The table holds Young's modulus, mean nearest-neighbour distance, transverse speed of sound and formation energy for 7 crystals that contain zinc. The values come from PBE+D3(BJ) calculations run in GPAW.

```
crystal	Young's modulus (GPa)	mean nearest-neighbour distance (Å)	transverse speed of sound (km/s)	formation energy (eV/atom)
ZnO (wurtzite)	106.79	1.985	2.6	-1.4294
ZnO (zinc blende)	105.07	1.986	2.6	-1.4230
ZnSe (rock salt)	103.63	2.640	2.5	-0.4260
ZnO (P4_2/mnm)	88.35	1.953	2.4	-1.3960
ZnSe (zinc blende)	72.42	2.447	2.3	-0.6591
ZnSe (wurtzite)	70.52	2.447	2.2	-0.6539
NaZn3 (Cu3Au type)	49.71	2.875	1.9	0.1327
```

Where the Young's modulus is higher, the transverse speed of sound is mostly higher too.